# Sheets that contain bromine and their calculated energy above the bulk, band gap and mean nearest-neighbour distance

For 14 sheets that contain bromine, the energy above the bulk, band gap and mean nearest-neighbour distance given here were obtained from PBE+D3(BJ) calculations carried out with VASP.

```
crystal	form	energy above the bulk (J/m²)	band gap (eV)	mean nearest-neighbour distance (Å)
CdGeBr6	3 layers	0.210	1.34	2.55
CdIBr	2 layers	0.225	2.20	2.88
La2C2IBr	single layer	0.247	0.00	2.32
YCBr	2 layers	0.256	0.00	2.18
NiBr2	4 layers	0.267	0.63	2.53
VBrO	single layer	0.284	0.00	2.14
LiCuBr2	2 layers	0.302	2.16	2.48
Nb3Br8	2 layers	0.336	0.23	2.62
PtPBr	3 layers	0.403	0.57	2.48
ScVAs2Br2	single layer	0.414	0.68	2.50
HfTiAs2Br2	2 layers	0.461	0.59	2.59
InSb2Se4Br	single layer	0.467	1.19	2.71
NbBrN	2 layers	0.534	0.00	2.28
MoPBr	single layer	0.956	0.29	2.51
```

The band gap and the mean nearest-neighbour distance tend to rise together: where the band gap is larger, the mean nearest-neighbour distance is mostly larger too. LiCuBr2 and Nb3Br8 go against this: LiCuBr2 has the larger band gap of the two (2.16 eV against 0.23 eV), yet its mean nearest-neighbour distance is smaller (2.48 Å against 2.62 Å).